For 12 crystals of three elements, the volume per atom and minimum optical phonon frequency were calculated with PET-OMAD-S, using UPET, and the results are collected in the following table.

| crystal | volume per atom (Å³) | min. optical phonon at Γ (cm⁻¹) |
|---|---|---|
| ZrNbC (R3m) | 15.255 | 177.85 |
| Nb2SiC (R-3m) | 13.893 | 150.41 |
| ScTaMo2 (P2/m) | 16.782 | 114.14 |
| TiGaAu2 (Heusler) | 16.226 | 82.95 |
| W3Mo5N8 (P-6m2) | 9.899 | 58.76 |
| ZrPtGe2 (Pmn2_1) | 17.337 | 57.12 |
| Lu2ScIn9 (P-3m1) | 22.828 | 36.58 |
| InAuSn2 (P4mm) | 23.265 | 29.88 |
| Zn3In2Pt3 (Pmm2) | 16.150 | −27.26 |
| GeSb2Se4 (I-4m2) | 25.273 | −108.41 |
| Au2MoO4 (spinel) | 14.481 | −142.44 |
| MoSe2O9 (Cmmm) | 12.987 | −209.76 |

The highest minimum optical phonon frequency in the table is found for ZrNbC, at 177.85 cm⁻¹, and the lowest minimum optical phonon frequency for MoSe2O9, at −209.76 cm⁻¹. When the volume per atom is compared with the minimum optical phonon frequency, no consistent pattern is found for these crystals. In the table, imaginary phonon frequencies are written as negative numbers. A negative entry therefore indicates that the structure is not stable in this form.